### Point defects in crystals that contain tin: maximum atomic spin moment and maximum gap near the Fermi level

The table below lists the maximum atomic spin moment and maximum gap near the Fermi level of 13 point defects in crystals that contain tin. All values were calculated with PBEsol in SIESTA. These calculations did not relax the structures themselves. The structures had already been relaxed with PBE.

```json
[
  {"crystal": "Mg2SiSnN4", "crystal structure": "I-4", "defect": "Al-doped, cell of 32 atoms", "max. spin moment of an atom (μB)": 0.08, "max. gap near the Fermi level (eV)": 2.3},
  {"crystal": "GeSnSe4", "crystal structure": "I-4", "defect": "In-doped, cell of 30 atoms", "max. spin moment of an atom (μB)": 0.12, "max. gap near the Fermi level (eV)": 1.3},
  {"crystal": "MgZnSn2O6", "crystal structure": "R3", "defect": "Al-doped, cell of 40 atoms", "max. spin moment of an atom (μB)": 0.16, "max. gap near the Fermi level (eV)": 1.9},
  {"crystal": "Mg2GeSnO6", "crystal structure": "R3", "defect": "Bi-doped, cell of 40 atoms", "max. spin moment of an atom (μB)": 0.17, "max. gap near the Fermi level (eV)": 1.3},
  {"crystal": "Si3SnO8", "crystal structure": "Immm", "defect": "Ag-doped, cell of 48 atoms", "max. spin moment of an atom (μB)": 0.38, "max. gap near the Fermi level (eV)": 2.4},
  {"crystal": "HfSiGe2Sn4O16", "crystal structure": "Fmmm", "defect": "Sn vacancy (site 1 of 2), cell of 23 atoms", "max. spin moment of an atom (μB)": 0.46, "max. gap near the Fermi level (eV)": 1.5},
  {"crystal": "SnSiO4", "crystal structure": "C222_1", "defect": "F-doped, cell of 24 atoms", "max. spin moment of an atom (μB)": 0.49, "max. gap near the Fermi level (eV)": 1.9},
  {"crystal": "SnF2", "crystal structure": "P4_12_12", "defect": "In-doped, cell of 24 atoms", "max. spin moment of an atom (μB)": 0.53, "max. gap near the Fermi level (eV)": 1.7},
  {"crystal": "MgCdSn2O6", "crystal structure": "R3", "defect": "Cu-doped, cell of 40 atoms", "max. spin moment of an atom (μB)": 0.59, "max. gap near the Fermi level (eV)": 0.5},
  {"crystal": "SnO2", "crystal structure": "P4_2/mnm", "defect": "Sn vacancy, +3% biaxial strain in the (001) plane, cell of 23 atoms", "max. spin moment of an atom (μB)": 0.60, "max. gap near the Fermi level (eV)": 0.6},
  {"crystal": "SiSn3O8", "crystal structure": "C2/m", "defect": "Sn vacancy (site 1 of 2), cell of 35 atoms", "max. spin moment of an atom (μB)": 0.66, "max. gap near the Fermi level (eV)": 0.7},
  {"crystal": "ZnSnO3", "crystal structure": "R32", "defect": "N-doped, cell of 40 atoms", "max. spin moment of an atom (μB)": 0.70, "max. gap near the Fermi level (eV)": 0.4},
  {"crystal": "Si2Ge3SnN8", "crystal structure": "Pm", "defect": "Ge vacancy (site 1 of 3), cell of 27 atoms", "max. spin moment of an atom (μB)": 0.96, "max. gap near the Fermi level (eV)": 1.1}
]
```

Of all the crystals in the table, the Ge vacancy in Si2Ge3SnN8 has the largest maximum atomic spin moment, at 0.96 μB, and Al-doped Mg2SiSnN4 has the smallest maximum atomic spin moment, at 0.08 μB. As a rule, crystals with a larger maximum atomic spin moment have a smaller maximum gap near the Fermi level, though the rule does not hold in every case. We can see an exception when we compare F-doped SnSiO4 with In-doped GeSnSe4. F-doped SnSiO4 has the larger maximum atomic spin moment (0.49 μB against 0.12 μB), and yet its maximum gap near the Fermi level of 1.9 eV is larger than the 1.3 eV of In-doped GeSnSe4. If we pick out the 4 crystals that contain magnesium, their mean maximum atomic spin moment comes to 0.25 μB. The others have a mean maximum atomic spin moment of 0.54 μB.